## Calculated lattice parameter a, transverse speed of sound and bulk modulus of crystals of space group Fm-3m that contain palladium

This table collects our EAM results for the lattice parameter a, transverse speed of sound and bulk modulus of 6 crystals of space group Fm-3m that contain palladium. We run all calculations in LAMMPS.

```json
[
  {"crystal": "Cu6AuPd", "a (Å)": 7.45, "transverse speed of sound (km/s)": 1.6, "bulk modulus (GPa)": 112.6},
  {"crystal": "Cu7Pd", "a (Å)": 7.32, "transverse speed of sound (km/s)": 1.9, "bulk modulus (GPa)": 125.6},
  {"crystal": "Pd7W", "a (Å)": 7.87, "transverse speed of sound (km/s)": 1.8, "bulk modulus (GPa)": 167.5},
  {"crystal": "Au7Pd", "a (Å)": 8.11, "transverse speed of sound (km/s)": 1.3, "bulk modulus (GPa)": 170.7},
  {"crystal": "AlPd7", "a (Å)": 7.82, "transverse speed of sound (km/s)": 2.1, "bulk modulus (GPa)": 172.6},
  {"crystal": "Ni7Pd", "a (Å)": 7.16, "transverse speed of sound (km/s)": 2.8, "bulk modulus (GPa)": 176.5}
]
```

Of all entries, Ni7Pd shows the highest transverse speed of sound (2.8 km/s) and Au7Pd the lowest transverse speed of sound (1.3 km/s). The lattice parameter a tends to fall as the transverse speed of sound rises: where the transverse speed of sound is higher, the lattice parameter a is mostly smaller. Pd7W and Cu6AuPd go against this tendency: Pd7W has the higher transverse speed of sound (1.8 km/s against 1.6 km/s), yet its lattice parameter a is larger, 7.87 Å against 7.45 Å.